# Crystals that contain carbon: elastic constant C12, elastic constant C11 and Young's modulus

For 8 crystals that contain carbon, the elastic constant C12, elastic constant C11 and Young's modulus were calculated with PET-OMAD-S using UPET and are given below. The ability to make all of these crystals is not demonstrated by such calculations, and some of them are known only on paper.

| crystal | C12 (GPa) | C11 (GPa) | Young's modulus (GPa) |
|---|---|---|---|
| Lu3InC (Pm-3m) | 36 | 192.6 | 157.64 |
| Si4Ge3Sn2C3 (P3m1) | 65 | 173.2 | 139.51 |
| GeSn4C3 (P-43m) | 75 | 147.2 | 133.83 |
| HfNbAlC (P-3m1) | 76 | 258.6 | 233.90 |
| Si2Ge2SnC (I-4m2) | 77 | 117.2 | 83.83 |
| AlW4C3 (P6_3/mmc) | 152 | 356.4 | 262.90 |
| TiTaVC3 (I4mm) | 213 | 509.0 | 433.45 |
| ZrTaC2 (P4/mmm) | 220 | 459.4 | 402.67 |

With 433.45 GPa, the Young's modulus of TiTaVC3 is the highest in the table. That of Si2Ge2SnC, 83.83 GPa, is the lowest. The order of the crystals by Young's modulus is identical to their order by elastic constant C11. Averaged over the 3 crystals that contain germanium, the Young's modulus is 119.06 GPa, compared with 298.11 GPa for the rest of the table.